## Computed densities of states near the Fermi level of crystals that contain zirconium

FLEUR was used to compute the densities of states near the Fermi level of 16 crystals that contain zirconium with WC. The table collects the results. The atom positions and cell shapes come from an earlier relaxation with PBE. Unlike the other values, the mean atomic mass is fixed by the formula alone.

```
crystal       structure  DOS within 0.2 eV of the Fermi level (states/eV per atom)  mean atomic mass (u)
Zr4C3N             R-3m                                                      0.167                 51.87
ZrNb2WN4             Cm                                                      0.280                 64.61
ZrTiSi2          Pmn2_1                                                      0.306                 48.82
Zr2HfN3          I4/mmm                                                      0.317                 67.16
ZrHf3N4           Pm-3m                                                      0.320                 85.34
ZrNb2MoN4            Cm                                                      0.321                 53.63
ZrHfNbN3           Imm2                                                      0.333                 67.44
ZrHf2Nb2N5         I4mm                                                      0.351                 70.41
ZrCrN2           P4/mmm                                                      0.367                 42.81
Zr2NbN3          I4/mmm                                                      0.402                 52.90
ZrNbGe2            Immm                                                      0.458                 82.35
Zr2TiNiSi4           Pm                                                      0.500                 50.17
Zr2VN3           I4/mmm                                                      0.538                 45.90
LaZrFe4Si4         C2/m                                                      0.784                 56.59
ZrMn2       cubic Laves                                                      1.117                 67.03
ZrTaMo             Cmmm                                                      1.147                122.71
```

At the top for density of states near the Fermi level stands ZrTaMo, with 1.147 states/eV per atom. At the bottom stands Zr4C3N, with 0.167 states/eV per atom. Knowing the density of states near the Fermi level of a crystal in this table tells you little about its mean atomic mass. Split the table in two. The 10 crystals that contain nitrogen average 0.340 states/eV per atom in density of states near the Fermi level, the rest 0.719 states/eV per atom.